Calculated density of states near the Fermi level, distance to the site's neighbours and change in volume per atom of point defects in crystals that contain tantalum

For each of 13 point defects in crystals that contain tantalum, the table gives the density of states near the Fermi level, distance to the site's neighbours and change in volume per atom as calculated with PBEsol in the unnamed code.

| crystal | crystal structure | defect | DOS within 0.4 eV of the Fermi level (states/eV per atom) | mean distance to neighbours (Å) | change in volume (%) |
|---|---|---|---|---|---|
| Ta2NbP3 | Amm2 | Ti-doped, cell of 30 atoms | 0.29 | 2.4990 | −0.1 |
| TaNbSi2C4 | P3m1 | Bi-doped, cell of 32 atoms | 0.36 | 2.3031 | 3.9 |
| Ta2Si | I4/mcm | 6.25% As | 0.60 | 2.6294 | 0.2 |
| TaAlCo2 | Heusler | Cd-doped, cell of 32 atoms | 0.54 | 2.6318 | 0.9 |
| Ta3Au | Pm-3n | Ag-doped, cell of 32 atoms | 1.11 | 2.8911 | 0.0 |
| TaAl5Rh4 | P4/mmm | Ge-doped, cell of 40 atoms | 0.37 | 2.5543 | 0.3 |
| TiTa2CN2 | Pm | 25% B | 0.41 | 2.2168 | 0.8 |
| TaC | rock salt | In-doped, cell of 54 atoms | 0.29 | 2.2831 | 0.7 |
| ZrTa6C7 | R-3m | 16.7% Mo | 0.33 | 2.1933 | −1.1 |
| TaNb3C4 | Pmm2 | V-doped, cell of 32 atoms | 0.25 | 2.1900 | −1.1 |
| Ta2NbC3 | Immm | B-doped, cell of 30 atoms | 0.33 | 2.2447 | 0.5 |
| TaNbC2 | R-3m | Si-doped, cell of 28 atoms | 0.34 | 2.4206 | 3.5 |
| TaNb2N3 | P-6m2 | 8.33% O | 0.10 | 2.2361 | 0.1 |

- The table shows a broad positive relation between density of states near the Fermi level and distance to the site's neighbours: a higher density of states near the Fermi level usually accompanies a larger distance to the site's neighbours.
- The trend does not hold for TiTa2CN2 with 25% B relative to Ti-doped Ta2NbP3: density of states near the Fermi level 0.41 states/eV per atom against 0.29 states/eV per atom, distance to the site's neighbours 2.2168 Å against 2.4990 Å. The crystal with the higher density of states near the Fermi level thus has the smaller distance to the site's neighbours.
- Within the table, the 6 crystals that contain niobium show a mean density of states near the Fermi level of 0.28 states/eV per atom, compared with 0.52 states/eV per atom for those that do not.